### Crystals that contain selenium: band gaps

I ran LDA calculations in GPAW 26.7.0 for 16 crystals that contain selenium. The table gives their band gaps. The structures were not relaxed with the method used here. That step was done with PBE. The mean atomic mass is not a result of the calculations. It follows from the formula.

```
crystal	structure	band gap (eV)	mean atomic mass (u)
Hg2TeSe	P3m1	0.000	152
Pb4Te2SeS	C2/m	0.496	149
Ga2Tl2Te3Se	Cmcm	0.431	126
Pb6SeS5	P-3m1	0.302	124
Cs5AgSe3	P-62m	0.665	112
Ba2HfTiSe6	Pmm2	0.000	97
Cu2AuAsSe4	P-42m	0.000	89
Zn2TeSe	P3m1	0.238	84
ZnCd3Se3S	R3m	0.435	84
Cu2TeSe	P-6m2	0.000	83
Zn2CdSe3	Cm	0.572	80
TiNb3Se8	C2/m	0.000	80
Ge6Sn3Te3SeS5	P31m	0.407	79
CoCu2SnSe4	C2	0.000	78
AlCuSe2	I-42d	0.713	62
Ni2SeS	P-4m2	0.000	57
```

TiNb3Se8 and Ge6Sn3Te3SeS5 have nearly the same mean atomic mass, 80 u and 79 u. Their band gap differs clearly, 0.000 eV against 0.407 eV. Sorting by mean atomic mass doesn't bring the band gap into any clear order.